We calculate the bulk modulus and shear modulus of 13 crystals of four elements with MACE-MPA-0+D3(BJ) in MACE 0.3.16, and the following table reports the results. The mean atomic mass does not come from the calculations. It follows directly from the formula.

| crystal | bulk modulus (GPa) | shear modulus (GPa) | mean atomic mass (u) |
|---|---|---|---|
| Al8Te2Se3S3 (P3m1) | 26 | 14 | 50.3 |
| Sb8TeSe5S6 (Pm) | 28 | 12 | 84.4 |
| GeSnBi4Se8 (Cm) | 43 | 15 | 118.5 |
| MgZnCd2Se4 (Pc) | 49 | 15 | 78.8 |
| Al2In2Bi3P (Pmm2) | 49 | 14 | 117.7 |
| MgZnCdSe3 (P3m1) | 51 | 16 | 73.2 |
| Mg2Zn3Cd3O8 (Pm) | 111 | 29 | 44.4 |
| AlGa2In3N6 (P1) | 138 | 68 | 49.6 |
| ScAlAg2O4 (P-6m2) | 145 | 56 | 44.0 |
| ScTaPb2O6 (P2_1/c) | 162 | 65 | 73.6 |
| Zr2HfSiO8 (C222) | 183 | 48 | 43.1 |
| ZrHf5N6O3 (Cm) | 192 | 83 | 74.4 |
| Zr3Hf3Si2O16 (C2) | 219 | 38 | 46.7 |

Crystals with a higher bulk modulus mostly have a higher shear modulus as well. Zr3Hf3Si2O16 and AlGa2In3N6 depart from the trend. With a bulk modulus of 219 GPa, Zr3Hf3Si2O16 exceeds AlGa2In3N6 (138 GPa), yet the shear modulus of Zr3Hf3Si2O16, 38 GPa, is lower than that of AlGa2In3N6, 68 GPa. A mean bulk modulus of 198 GPa characterizes the 3 crystals that contain zirconium, compared with 80 GPa for the others. The bulk modulus spans a range from 26 GPa for Al8Te2Se3S3 to 219 GPa for Zr3Hf3Si2O16.